**Computed values for crystals that contain lead: volume per atom, formation energy and effective hole mass**

With PBEsol in VASP 6.6.1, the volume per atom, formation energy and effective hole mass were calculated for 17 crystals that contain lead. The results are listed in the table. The mean atomic mass is not a result of the calculations. It follows from the formula.

```
crystal                 mean atomic mass (u)  volume per atom (Å³)  formation energy (eV/atom)  hole mass (mₑ)
Pb5Te2SeS2 (R3m)                      143.43                 31.45                      -0.297           1.099
Cd3PbTe4 (R3m)                        131.85                 36.89                      -0.293           0.543
Sr3PbTe4 (Pm-3m)                      122.56                 35.63                      -1.381           0.379
Cs4Pb4Br11Cl (Pm)                     113.74                 36.42                      -1.437           1.601
Cd2PbSeS2 (P3m1)                       95.85                 28.57                      -0.471           0.611
PbPSe3 (P2_1/c)                        95.02                 25.36                      -0.314           0.820
Pb2O3 (P2_1/c)                         92.48                 15.35                      -1.097           2.415
MgPbSeS (P-6m2)                        85.63                 22.99                      -0.872           0.300
TaNbAl2Pb4O12 (I4/mmm)                 67.43                 12.14                      -2.277           0.450
ZrSiPb2O6 (P4mm)                       62.97                 12.36                      -2.245           0.562
MgZr2PbS6 (Pmm2)                       60.63                 27.08                      -1.140           0.917
Si2SnPbS6 (R3)                         57.44                 26.39                      -0.414           0.511
SrZr2PbO6 (I-42m)                      57.33                 13.84                      -2.985           1.633
CaZr2PbO6 (R3m)                        52.57                 14.29                      -2.927           1.605
Ba2Ti3PbO9 (Cmm2)                      51.30                 12.71                      -2.950           0.818
Zr3PbO8 (Cmmm)                         50.74                 13.10                      -2.828           1.844
LiPbBO4 (I-4)                          41.28                 11.71                      -1.753           2.565
```

Of all entries, the formation energy of Cd3PbTe4 is highest (-0.293 eV/atom). That of SrZr2PbO6 is lowest (-2.985 eV/atom). A tendency is seen between mean atomic mass and formation energy. Where the mean atomic mass is higher, the formation energy is mostly higher too.

One exception is Cs4Pb4Br11Cl compared with Si2SnPbS6: Cs4Pb4Br11Cl has the higher mean atomic mass of the two (113.74 u against 57.44 u), yet its formation energy is lower (-1.437 eV/atom against -0.414 eV/atom). If only the 8 crystals that contain oxygen are taken, the mean formation energy is -2.383 eV/atom. For the others, the mean is -0.735 eV/atom. A close pair in mean atomic mass is formed by Si2SnPbS6 and SrZr2PbO6, with 57.44 u and 57.33 u. In formation energy they are clearly apart: -0.414 eV/atom and -2.985 eV/atom. Whether each of these crystals can actually be made is not shown by such calculations. Some are known only on paper.